Here we summarize rev-vdW-DF2 calculations in VASP of the formation energy and density for 9 crystals that contain germanium. The mean atomic mass is not a result of the calculations. It follows directly from the formula.

| crystal | formation energy (eV/atom) | mean atomic mass (u) | density (g/cm³) |
|---|---|---|---|
| GeSnSe2 (P4/nmm) | -0.1656 | 87 | 5.6 |
| PtGe3Se2S2 (Imm2) | -0.2025 | 79 | 6.7 |
| GeSnSb4Te8 (Cm) | -0.1403 | 121 | 6.3 |
| GeF2 (fluorite) | -2.0288 | 37 | 4.4 |
| InGe2BiSe5 (P3m1) | -0.3180 | 96 | 6.3 |
| MnIn2GeTe5 (P3m1) | -0.1469 | 111 | 6.4 |
| InGe2BiS5 (P3m1) | -0.4622 | 70 | 5.2 |
| GeTe3O (Cm) | -0.2327 | 94 | 5.8 |
| InGeSbTe4 (Cm) | -0.1565 | 117 | 6.3 |

- In this table, GeSnSb4Te8 has the highest formation energy, at -0.1403 eV/atom, and GeF2 the lowest, at -2.0288 eV/atom.
- There is a tendency for the mean atomic mass and the formation energy to rise together, so a higher mean atomic mass usually comes with a higher formation energy.
- Compare InGe2BiSe5 and GeSnSe2. The mean atomic mass is higher for InGe2BiSe5 (96 u against 87 u), but the formation energy of InGe2BiSe5 is lower (-0.3180 eV/atom against -0.1656 eV/atom), contrary to the trend.